We run PET-OMat-S calculations in UPET on 16 point defects in crystals that contain molybdenum and collect their distance to the site's neighbours and change in volume per atom in the table below.

```
crystal      crystal structure                      defect  mean distance to neighbours (Å)  change in volume (%)
TiMo2SiC4                 P3m1                      25% Ta                            2.068                   1.7
MoN                     P6_3mc   V-doped, cell of 32 atoms                            2.142                  -0.7
W3Mo2Si6Ge4               I4mm                    12.5% As                            2.751                   0.3
Nb2Co7Mo4                  R3m                      25% Fe                            2.584                  -2.1
WMoSi4                      P2                     4.17% P                            2.627                   0.0
Al5CuMo2                P4/mmm                      10% Hg                            2.823                   2.7
TiMoN2                P6_3/mmc   W-doped, cell of 32 atoms                            2.139                   0.2
AlRu2Mo                Heusler  Re-doped, cell of 32 atoms                            2.647                  -0.1
CrMoCN                    P3m1  Bi-doped, cell of 36 atoms                            2.425                   4.3
WMoC2                     Pmm2                       25% P                            2.333                  10.2
MoPbO4                  I4_1/a   W-doped, cell of 24 atoms                            1.827                   0.4
TiMoP                   Pmn2_1                     12.5% W                            2.679                   0.0
WMoN2                     P3m1   C-doped, cell of 36 atoms                            2.063                   0.4
W4MoSi10                  Fmmm  Re-doped, cell of 45 atoms                            2.626                  -0.3
Pt2MoSi3                Pmc2_1  Ge-doped, cell of 24 atoms                            2.648                   0.7
MoSiGe                    I4mm  Ga-doped, cell of 27 atoms                            2.695                   0.0
```

If we plot change in volume per atom against distance to the site's neighbours for these crystals, we get no clear pattern. We get a mean distance to the site's neighbours of 2.192 Å for the 4 crystals that contain nitrogen and 2.526 Å for all the others. Of all these crystals, W-doped MoPbO4 shows the smallest distance to the site's neighbours at 1.827 Å, while Al5CuMo2 with 10% Hg reaches 2.823 Å, the largest distance to the site's neighbours here.